Using GPAW and PBEsol, I worked out the change in volume per atom, density of states near the Fermi level and distance to the site's neighbours of 15 point defects in crystals that contain tin. The results are gathered in the table.

```json
[
  {"crystal": "Si3Sn", "crystal structure": "Pmma", "defect": "25% Ga", "change in volume (%)": -2.514, "DOS within 0.4 eV of the Fermi level (states/eV per atom)": 0.085, "mean distance to neighbours (Å)": 2.55},
  {"crystal": "Ge5Sn", "crystal structure": "Imm2", "defect": "4% As, +1.6% biaxial strain in the (100) plane", "change in volume (%)": 0.383, "DOS within 0.4 eV of the Fermi level (states/eV per atom)": 0.133, "mean distance to neighbours (Å)": 2.60},
  {"crystal": "Si7Sn", "crystal structure": "P3m1", "defect": "As-doped, cell of 32 atoms", "change in volume (%)": -1.412, "DOS within 0.4 eV of the Fermi level (states/eV per atom)": 0.138, "mean distance to neighbours (Å)": 2.43},
  {"crystal": "GeSn", "crystal structure": "zinc blende", "defect": "12.5% P", "change in volume (%)": 0.159, "DOS within 0.4 eV of the Fermi level (states/eV per atom)": 0.172, "mean distance to neighbours (Å)": 2.65},
  {"crystal": "SiGe3Sn2", "crystal structure": "P3m1", "defect": "25% In", "change in volume (%)": -0.438, "DOS within 0.4 eV of the Fermi level (states/eV per atom)": 0.178, "mean distance to neighbours (Å)": 2.63},
  {"crystal": "Si5Ge2SnC4", "crystal structure": "P3m1", "defect": "12.5% P", "change in volume (%)": 0.372, "DOS within 0.4 eV of the Fermi level (states/eV per atom)": 0.187, "mean distance to neighbours (Å)": 2.18},
  {"crystal": "Ge3Sn", "crystal structure": "P-4m2", "defect": "8.33% Al", "change in volume (%)": 0.244, "DOS within 0.4 eV of the Fermi level (states/eV per atom)": 0.204, "mean distance to neighbours (Å)": 2.48},
  {"crystal": "SiSn", "crystal structure": "P3m1", "defect": "16.7% Mg", "change in volume (%)": 2.797, "DOS within 0.4 eV of the Fermi level (states/eV per atom)": 0.231, "mean distance to neighbours (Å)": 2.84},
  {"crystal": "Ag3Sn", "crystal structure": "Pmmn", "defect": "16.7% Zn", "change in volume (%)": -0.863, "DOS within 0.4 eV of the Fermi level (states/eV per atom)": 0.261, "mean distance to neighbours (Å)": 2.94},
  {"crystal": "CuAuSn2", "crystal structure": "P3m1", "defect": "5.56% In", "change in volume (%)": -0.305, "DOS within 0.4 eV of the Fermi level (states/eV per atom)": 0.319, "mean distance to neighbours (Å)": 2.74},
  {"crystal": "CuSn", "crystal structure": "NiAs type", "defect": "25% Au", "change in volume (%)": 5.484, "DOS within 0.4 eV of the Fermi level (states/eV per atom)": 0.330, "mean distance to neighbours (Å)": 2.78},
  {"crystal": "LiAuSn2", "crystal structure": "P-3m1", "defect": "Cd-doped, cell of 36 atoms", "change in volume (%)": 1.259, "DOS within 0.4 eV of the Fermi level (states/eV per atom)": 0.344, "mean distance to neighbours (Å)": 2.95},
  {"crystal": "LiPd2Sn", "crystal structure": "Heusler", "defect": "Cu-doped, cell of 32 atoms", "change in volume (%)": -0.290, "DOS within 0.4 eV of the Fermi level (states/eV per atom)": 0.382, "mean distance to neighbours (Å)": 2.67},
  {"crystal": "TaSiSnC", "crystal structure": "Pmm2", "defect": "25% Al", "change in volume (%)": 2.193, "DOS within 0.4 eV of the Fermi level (states/eV per atom)": 0.409, "mean distance to neighbours (Å)": 2.97},
  {"crystal": "InAu2SnBi2", "crystal structure": "R3m", "defect": "12.5% As", "change in volume (%)": -1.833, "DOS within 0.4 eV of the Fermi level (states/eV per atom)": 0.410, "mean distance to neighbours (Å)": 2.78}
]
```

The density of states near the Fermi level and the distance to the site's neighbours largely move in step: the higher the one, the larger the other, as a rule. The tendency does not hold for Si5Ge2SnC4 with 12.5% P compared with Ge5Sn with 4% As. Although the density of states near the Fermi level of Si5Ge2SnC4 with 12.5% P is higher (0.187 states/eV per atom against 0.133 states/eV per atom), its distance to the site's neighbours, 2.18 Å, is smaller than the 2.60 Å of Ge5Sn with 4% As. The densities of states near the Fermi level range from 0.085 states/eV per atom for Si3Sn with 25% Ga up to 0.410 states/eV per atom for InAu2SnBi2 with 12.5% As.